For 11 films that contain nitrogen I calculated the work function and mean nearest-neighbour distance with PBEsol, using Quantum ESPRESSO 7.5, and collected the results in the table below.

| crystal | crystal structure | film | work function (eV) | mean nearest-neighbour distance (Å) |
|---|---|---|---|---|
| HfTiN2(110) | P4/mmm | 8.8 Å | 2.4 | 2.101 |
| Hf5C2N3(110) | I4/mmm | 6.8 Å | 2.7 | 2.212 |
| Al2PN(11-20) | R-3m | 9.4 Å | 4.7 | 2.027 |
| Zr2HfN3(10-10) | P-3m1 | 5.5 Å | 3.8 | 2.072 |
| ZrN(001) | rock salt | 9.1 Å | 2.2 | 2.200 |
| VN(11-20) | WC type | 6.8 Å | 4.1 | 1.966 |
| HfWN2(11-20) | P-6m2 | 5.8 Å | 4.1 | 2.082 |
| GaInN2(10-10) | R-3m | 4.5 Å | 5.0 | 1.977 |
| NbN(11-20) | NiAs type | 8.9 Å | 4.0 | 2.106 |
| TaN(10-10) | P-62m | 16.5 Å | 4.4 | 2.075 |
| ZrWN2(11-20) | P-6m2 | 7.3 Å | 2.9 | 2.078 |

In this set, GaInN2(10-10) has the largest work function, 5.0 eV, and ZrN(001) the smallest, 2.2 eV. As a rough rule, crystals with a larger work function here tend to have a smaller mean nearest-neighbour distance, though not in every case. Compare HfWN2(11-20) with Zr2HfN3(10-10). Although HfWN2(11-20) has the larger work function, 4.1 eV against 3.8 eV, its mean nearest-neighbour distance of 2.082 Å is larger than that of Zr2HfN3(10-10), 2.072 Å. Averaged over the 3 crystals that contain zirconium, the work function comes to 3.0 eV, compared with 3.9 eV for the remaining ones.